Films with (001) faces that contain nickel, calculated mean nearest-neighbour distance and surface energy

The following mean nearest-neighbour distance and surface energy of 7 films with (001) faces that contain nickel come from calculations I ran in LAMMPS with MEAM.

| crystal | crystal structure | film | mean nearest-neighbour distance (Å) | surface energy (J/m²) |
|---|---|---|---|---|
| Al2Ni(001) | Immm | 4.0 Å | 2.5824 | 1.1 |
| Ni2Pt(001) | Immm | 11.6 Å | 2.5131 | 1.7 |
| Ni4Pd(001) | C2/m | 5.3 Å | 2.5129 | 2.0 |
| Ni3Pt(001) | C2/c | 7.3 Å | 2.4889 | 1.9 |
| Ni(001) | fcc | 21.1 Å | 2.4828 | 1.9 |
| Fe3Ni2(001) | Immm | 20.0 Å | 2.4759 | 2.2 |
| Ni4W(001) | I4/m | 7.1 Å | 2.4614 | 2.1 |

Where the surface energy is higher, the mean nearest-neighbour distance tends to be smaller. Ni4Pd(001) and Ni(001) go against this: Ni4Pd(001) has the higher surface energy of the two (2.0 J/m² against 1.9 J/m²), yet its mean nearest-neighbour distance is larger (2.5129 Å against 2.4828 Å).